### Calculated static permittivity, mean nearest-neighbour distance, maximum zone-centre phonon frequency without LO shift and minimum optical phonon frequency of crystals that contain silicon

The table lists the static permittivity, mean nearest-neighbour distance, maximum zone-centre phonon frequency without LO shift and minimum optical phonon frequency of 14 crystals that contain silicon, which we calculate with PBEsol in the unnamed plane-wave code.

```
crystal	structure	static relative permittivity	mean nearest-neighbour distance (Å)	max. phonon at Γ, no LO shift (cm⁻¹)	min. optical phonon at Γ (cm⁻¹)
ZrSi4GeN8	Pm	10.40	1.762	1057.25	66
MgSiN2	R-3m	15.65	1.985	763.78	282
CdSiO3	R-3	12.45	1.868	758.47	118
SiO2	Pbca	10.25	1.759	965.35	204
SiO2	P3_221	4.70	1.619	1134.29	119
HfSi4C5	I-4	13.80	1.915	801.97	200
SiGe5N8	I-4	11.69	1.807	864.92	153
SnSiO4	I4_1/amd	12.32	1.711	977.31	129
Lu3Si5N9O	Pbcm	17.88	1.806	1171.03	28
Si3Ge2SnN8	Pm	10.50	1.783	989.15	84
ZrSi7C8	Pm	13.50	1.895	878.62	105
ZrSiO4	P2	6.59	1.713	1064.58	50
In2SiGeO7	Cm	10.97	1.762	1054.62	104
Si3Ge2PbN8	Pm	13.68	1.794	963.34	51
```

Of all entries, Lu3Si5N9O shows the highest static permittivity (17.88) and SiO2 (P3_221) the lowest static permittivity (4.70). Crystals with a larger mean nearest-neighbour distance mostly have a higher static permittivity as well. The tendency does not hold for ZrSi4GeN8 and SnSiO4. Although ZrSi4GeN8 has the larger mean nearest-neighbour distance of the two, 1.762 Å against 1.711 Å, its static permittivity of 10.40 is lower than the 12.32 of SnSiO4. The comparison of ZrSi7C8 with Lu3Si5N9O gives a further exception. Although ZrSi7C8 has the larger mean nearest-neighbour distance, with 1.895 Å against 1.806 Å, its static permittivity (13.50) is lower than the value for Lu3Si5N9O (17.88). SnSiO4 and ZrSiO4 have nearly the same mean nearest-neighbour distance (1.711 Å and 1.713 Å), but clearly different values of static permittivity: 12.32 and 6.59.